## Maximum zone-centre phonon frequency without LO shift and lattice parameter c for a set of crystals with the wurtzite structure

For 9 crystals with the wurtzite structure, the maximum zone-centre phonon frequency without LO shift and lattice parameter c given below were obtained from PW91 calculations carried out in GPAW 26.7.0.

| crystal | max. phonon at Γ, no LO shift (cm⁻¹) | c (Å) |
|---|---|---|
| CdTe | 135.7 | 7.63 |
| CdSe | 175.3 | 7.13 |
| GaSb | 212.8 | 7.21 |
| GaAs | 258.4 | 6.69 |
| ZnS | 324.7 | 6.30 |
| GaP | 358.5 | 6.43 |
| SiGe | 398.8 | 6.52 |
| BAs | 685.2 | 5.61 |
| BP | 795.8 | 5.31 |

The largest lattice parameter c in the table belongs to CdTe (7.63 Å), the smallest lattice parameter c to BP (5.31 Å). A larger lattice parameter c is, for most entries, accompanied by a lower maximum zone-centre phonon frequency without LO shift. This does not apply to every pair. SiGe has a larger lattice parameter c than ZnS (6.52 Å and 6.30 Å) and nevertheless a higher maximum zone-centre phonon frequency without LO shift (398.8 cm⁻¹ and 324.7 cm⁻¹). Down the group, the lattice parameter c rises at each step: GaP 6.43 Å, GaAs 6.69 Å, GaSb 7.21 Å.